This table collects calculated surface energy and density of states near the Fermi level for 10 films with (100) faces. The method throughout is PBEsol, and the program is VASP.

```
crystal        crystal structure    film  surface energy (J/m²)  DOS within 0.2 eV of the Fermi level (states/eV per atom)
TaAlGa2(100)               I-4m2   7.6 Å                   1.93                                                       0.50
NbGeSb(100)               P4/nmm   5.5 Å                   1.72                                                       0.93
Nb2WMo2(100)                C2/m   6.5 Å                   3.09                                                       1.01
PdSe2(100)                  Pa-3   6.3 Å                   0.32                                                       0.26
IrO2(100)                 rutile  17.9 Å                   2.23                                                       0.66
IrRu3(100)                  Imm2   8.1 Å                   3.89                                                       1.50
NiAs2(100)                  Pnnm   9.3 Å                   1.45                                                       0.33
BaFe2AsP(100)               I4mm   3.8 Å                   1.36                                                       0.78
Sc5GeTe4(100)               I4/m   9.1 Å                   0.86                                                       0.63
ZrPtGe2(100)              Pmn2_1   6.1 Å                   1.33                                                       0.47
```

Of the crystals listed, IrRu3(100) has the highest surface energy, at 3.89 J/m², and PdSe2(100) has the lowest surface energy, at 0.32 J/m². The surface energy and the density of states near the Fermi level tend to go together here. Where the surface energy is higher, the density of states near the Fermi level is mostly higher as well. Compare TaAlGa2(100) with BaFe2AsP(100): the surface energy of TaAlGa2(100) is higher (1.93 J/m² against 1.36 J/m²), while its density of states near the Fermi level is lower (0.50 states/eV per atom against 0.78 states/eV per atom). This runs against the tendency.